Crystals that contain arsenic, volume per atom and density

Below are volume per atom and density of 10 crystals that contain arsenic, calculated with PBEsol using GPAW. The mean atomic mass needs no calculation, just the formula.

```
crystal            volume per atom (Å³)  mean atomic mass (u)  density (g/cm³)
Cr3Si4As2 (C222)                 12.672                    46            6.088
Al2In2AsN3 (Cm)                  15.278                    50            5.442
B3Sb2As (P3m1)                   16.318                    58            5.951
ZnSiAs2 (P4/mmm)                 16.816                    61            6.007
TaAs (I4_1md)                    17.099                   128           12.424
Y4BiAsO4 (C2/m)                  18.579                    70            6.288
AlInAs2 (P4/mmm)                 20.478                    73            5.912
Zn4SiGe3As8 (C2)                 22.286                    69            5.154
Al3In2SbAs4 (R3m)                26.148                    73            4.649
In4SbAs3 (I-42m)                 29.526                   101            5.665
```

The volume per atom ranges from 12.672 Å³ for Cr3Si4As2 to 29.526 Å³ for In4SbAs3. Where the volume per atom is larger, the mean atomic mass is mostly higher as well. Zn4SiGe3As8 and TaAs go against this: Zn4SiGe3As8 has the larger volume per atom (22.286 Å³ vs 17.099 Å³), yet its mean atomic mass is lower (69 u vs 128 u). Similar volume per atom does not mean similar mean atomic mass: ZnSiAs2 and TaAs have 16.816 Å³ and 17.099 Å³, but 61 u and 128 u.